**Data brief: density, band gap and formation energy of crystals of space group Cccm**

Calculated values of density, band gap and formation energy are given for 8 crystals of space group Cccm. The calculations used r2SCAN in VASP 6.6.1.

<table>
<tr><th>crystal</th><th>density (g/cm³)</th><th>band gap (eV)</th><th>formation energy (eV/atom)</th></tr>
<tr><td>HfFeNiSi2</td><td>8.73</td><td>0.0</td><td>−0.62</td></tr>
<tr><td>ScGeBiTe4</td><td>6.29</td><td>0.0</td><td>−0.49</td></tr>
<tr><td>HfNiIrSi2</td><td>11.23</td><td>0.0</td><td>−0.83</td></tr>
<tr><td>HfNiRuSi2</td><td>9.14</td><td>0.0</td><td>−0.76</td></tr>
<tr><td>SrGa2Te4</td><td>5.17</td><td>0.8</td><td>−0.89</td></tr>
<tr><td>YSc2AlN4</td><td>4.66</td><td>0.8</td><td>−1.77</td></tr>
<tr><td>BaGa2Te4</td><td>5.18</td><td>0.9</td><td>−0.95</td></tr>
<tr><td>Y2ScInN4</td><td>6.10</td><td>1.2</td><td>−1.51</td></tr>
</table>

HfNiIrSi2 has the highest density (11.23 g/cm³), while YSc2AlN4 has the lowest density (4.66 g/cm³). As a tendency, a higher density goes with a smaller band gap. Compare Y2ScInN4 with YSc2AlN4: the density is 6.10 g/cm³ against 4.66 g/cm³, so higher for Y2ScInN4, while the band gap of Y2ScInN4 is larger, 1.2 eV against 0.8 eV.